## Outward shift of the neighbours, defect formation energy and maximum shift of a host atom of point defects in crystals that contain gold

The following values of outward shift of the neighbours, defect formation energy and maximum shift of a host atom were obtained by calculation for 10 point defects in crystals that contain gold. All calculations used PBE as implemented in VASP.

<table>
<tr><th>crystal</th><th>crystal structure</th><th>defect</th><th>mean outward shift of neighbours (Å)</th><th>defect formation energy (eV)</th><th>max. shift of a host atom (Å)</th></tr>
<tr><td>LaAu2Si2</td><td>I4/mmm</td><td>Si-on-Au antisite, cell of 25 atoms</td><td>-0.01</td><td>1.5</td><td>0.04</td></tr>
<tr><td>Au2PdPt</td><td>P2/m</td><td>Pt-on-Au antisite (next to 6 Au, 4 Pd and 2 Pt), cell of 32 atoms</td><td>-0.02</td><td>0.3</td><td>0.04</td></tr>
<tr><td>Au5Sn</td><td>R32</td><td>Au-on-Sn antisite, cell of 24 atoms</td><td>-0.03</td><td>0.1</td><td>0.05</td></tr>
<tr><td>CuAu2</td><td>P-3m1</td><td>Au vacancy, cell of 26 atoms</td><td>-0.06</td><td>0.7</td><td>0.10</td></tr>
<tr><td>Au4PbBi</td><td>F-43m</td><td>Pb vacancy, cell of 23 atoms</td><td>-0.06</td><td>0.9</td><td>0.20</td></tr>
<tr><td>CuAuSn2</td><td>R3</td><td>Cu vacancy (site 3 of 3), cell of 23 atoms</td><td>-0.07</td><td>0.3</td><td>0.13</td></tr>
<tr><td>InAgAu3</td><td>P3m1</td><td>Au vacancy (next to 3 Ag, 6 Au and 2 In), cell of 29 atoms</td><td>-0.13</td><td>0.3</td><td>0.52</td></tr>
<tr><td>YAuO2</td><td>P6_3/mmc</td><td>O vacancy, −1.5% biaxial strain in the (0001) plane, cell of 31 atoms</td><td>-0.19</td><td>3.6</td><td>0.85</td></tr>
<tr><td>La2Au3Sb</td><td>Pmm2</td><td>Au vacancy (next to 1 Au and 2 Sb), +1% biaxial strain in the (001) plane, cell of 23 atoms</td><td>-0.21</td><td>1.1</td><td>0.23</td></tr>
<tr><td>MgAu2SiO4</td><td>P-3m1</td><td>Au vacancy, cell of 31 atoms</td><td>-0.56</td><td>0.6</td><td>0.87</td></tr>
</table>

Among these crystals the outward shift of the neighbours is largest for the Si-on-Au antisite in LaAu2Si2 (-0.01 Å) and smallest for the Au vacancy in MgAu2SiO4 (-0.56 Å). A larger maximum shift of a host atom mostly goes together with a smaller outward shift of the neighbours in this table. Against the tendency, the Pb vacancy in Au4PbBi shows a larger maximum shift of a host atom than the Cu vacancy in CuAuSn2 (0.20 Å against 0.13 Å) together with a larger outward shift of the neighbours (-0.06 Å against -0.07 Å). The defects considered carry no charge, and the pure elements serve as the reference for added or removed atoms.